Young's modulus, mean nearest-neighbour distance, density and bulk modulus of crystals of three elements

For 6 crystals of three elements, the Young's modulus, mean nearest-neighbour distance, density and bulk modulus were calculated at the PBEsol level using Quantum ESPRESSO 7.5. The results are collected in the following table.

| crystal | Young's modulus (GPa) | mean nearest-neighbour distance (Å) | density (g/cm³) | bulk modulus (GPa) |
|---|---|---|---|---|
| TaNbN2 (Imm2) | 624.1 | 2.2134 | 11.8 | 349 |
| TaFeSb (half-Heusler) | 248.1 | 2.5483 | 11.7 | 193 |
| Sc3GaPb (Pm-3m) | 92.8 | 2.7049 | 5.5 | 59 |
| MgZn3Te4 (P-43m) | 51.2 | 2.6561 | 5.2 | 47 |
| GaCuS2 (I-42d) | 99.9 | 2.2724 | 4.5 | 89 |
| Al4SbAs3 (P-43m) | 92.0 | 2.4972 | 3.9 | 67 |

The Young's modulus and the density tend to rise together: where the Young's modulus is higher, the density is usually higher too. The trend does not hold for every pair. GaCuS2 has the higher Young's modulus (99.9 GPa against 92.8 GPa), yet its density is lower than that of Sc3GaPb (4.5 g/cm³ against 5.5 g/cm³). The highest density in the table belongs to TaNbN2, with 11.8 g/cm³. The lowest belongs to Al4SbAs3, with 3.9 g/cm³.